Computed Young's modulus, elastic constant C33, elastic constant C12 and elastic constant C11 for crystals that contain oxygen

What follows is a table of 8 crystals that contain oxygen with their Young's modulus, elastic constant C33, elastic constant C12 and elastic constant C11, each value calculated with PBEsol in VASP 6.6.1.

```
crystal             Young's modulus (GPa)  C33 (GPa)  C12 (GPa)  C11 (GPa)
Rb3VO8 (I-42m)                       39.8       48.4      22.47      75.21
YAlGaInO6 (R3)                      212.7      199.1     160.82     338.34
ZrGeO4 (R-3m)                       174.4      211.6     178.26     329.52
MgBi2O6 (P-42_1m)                   137.4      239.7     111.99     151.28
Sr2AlBiO6 (P4/mmm)                  227.0      251.7      67.51     290.21
LuAlO3 (R3m)                        223.2      303.0     127.85     275.50
BaSr2Ti3O9 (P-3m1)                  287.7      338.8     105.59     340.00
TaGaO4 (I4_1/amd)                   228.1      511.3     108.83     449.19
```

No crystal in the table has a Young's modulus above that of BaSr2Ti3O9, which is 287.7 GPa, or below that of Rb3VO8, which is 39.8 GPa. The Young's modulus follows the elastic constant C33 fairly well, in the sense that crystals whose elastic constant C33 is higher mostly have a higher Young's modulus too. Not every pair fits, though. MgBi2O6 has an elastic constant C33 of 239.7 GPa and YAlGaInO6 one of 199.1 GPa, so MgBi2O6 is the one with the higher elastic constant C33, and still its Young's modulus of 137.4 GPa is lower than the 212.7 GPa of YAlGaInO6.